## Density and Young's modulus for crystals of four elements

The table lists the density and Young's modulus of 6 crystals of four elements, calculated with PET-MAD-S 1.6 in UPET. Unlike the other columns, the mean atomic mass is not a result of the calculations but of the formula. Some of these crystals exist only on paper, and calculations of this kind do not show which of them can be made.

| crystal | structure | density (g/cm³) | mean atomic mass (u) | Young's modulus (GPa) |
|---|---|---|---|---|
| HfTaVC3 | C2/c | 11.419 | 74.4 | 377.5 |
| AlInSbN | P3m1 | 5.343 | 69.4 | 80.6 |
| MgSnAsP | I2_12_12_1 | 3.905 | 62.2 | 62.6 |
| Ba2Zr2N3F3 | P4mm | 5.536 | 55.6 | 121.7 |
| SiGePb2O8 | C2/m | 7.953 | 53.6 | 213.4 |
| MgZn2CdS4 | P-42m | 3.789 | 49.5 | 66.3 |

Range of the Young's modulus: from 62.6 GPa for MgSnAsP to 377.5 GPa for HfTaVC3. In most cases, the crystal with the higher Young's modulus also has the higher density. Counterexample: MgZn2CdS4 and MgSnAsP. Young's modulus: 66.3 GPa and 62.6 GPa. Density: 3.789 g/cm³ and 3.905 g/cm³. So MgZn2CdS4 has the higher Young's modulus and yet the lower density.